## Mean nearest-neighbour distance and effective electron mass for a set of crystals that contain oxygen

This table summarises the mean nearest-neighbour distance and effective electron mass of 10 crystals that contain oxygen. The values are not measured but were calculated with LAK in VASP 6.6.1.

| crystal | mean nearest-neighbour distance (Å) | electron mass (mₑ) |
|---|---|---|
| AgSbO3 (R-3) | 2.0815 | 0.265 |
| Zr2HfPb3O9 (P3m1) | 2.1249 | 0.375 |
| Ca2ZrPbO6 (Fm-3m) | 2.2457 | 0.386 |
| PbSbAsO6 (P312) | 1.9552 | 0.388 |
| Sr2BiSbO6 (C2/m) | 2.1410 | 0.446 |
| SiO2 (P3_221) | 1.6102 | 0.486 |
| SnSiO4 (I-4) | 1.6740 | 0.537 |
| Sr2ZrTiO6 (Fm-3m) | 2.1622 | 0.682 |
| TaSn2BiO6 (R-3) | 2.1134 | 1.062 |
| SrZrAl2O6 (R32) | 1.9690 | 1.466 |

The table offers no clear connection between the mean nearest-neighbour distance of a crystal and its effective electron mass. Zr2HfPb3O9 and TaSn2BiO6 have nearly the same mean nearest-neighbour distance, 2.1249 Å and 2.1134 Å, yet clearly different values of effective electron mass, 0.375 mₑ and 1.062 mₑ.

Calculations of this kind do not establish whether all of these crystals can be made, and some of them exist only on paper.